Calculated values of formation energy, density and density of states near the Fermi level are tabulated for 10 crystals of three elements. The method is PBE and the program Quantum ESPRESSO 7.5.

```
crystal	structure	formation energy (eV/atom)	density (g/cm³)	DOS within 0.2 eV of the Fermi level (states/eV per atom)
Mg2CrO4	I4/mmm	-2.02	3.7	0.43
Sc3InB	Pm-3m	-0.40	4.2	0.95
NbSiAs	P4/nmm	-0.61	6.6	0.21
Nb2CO	P-6m2	-1.17	7.8	0.12
Al3RhRu2	P-3m1	-0.81	7.9	0.53
RuMoN2	P-6m2	0.21	9.1	0.83
Ta3MoSi4	Pm	-0.36	10.3	0.55
CoRu5Mo2	Amm2	-0.05	11.4	0.89
FeNi2Pt	R-3m	-0.03	12.1	1.05
FePdPt	P3m1	-0.14	13.6	0.77
```

- Of all the entries, FePdPt has the highest density, at 13.6 g/cm³. The lowest is that of Mg2CrO4, at 3.7 g/cm³.
- There is a general tendency for the density to increase with the formation energy.
- Compare RuMoN2 with FePdPt: the formation energy is 0.21 eV/atom and -0.14 eV/atom respectively, so RuMoN2 has the higher formation energy, yet its density is lower (9.1 g/cm³ against 13.6 g/cm³).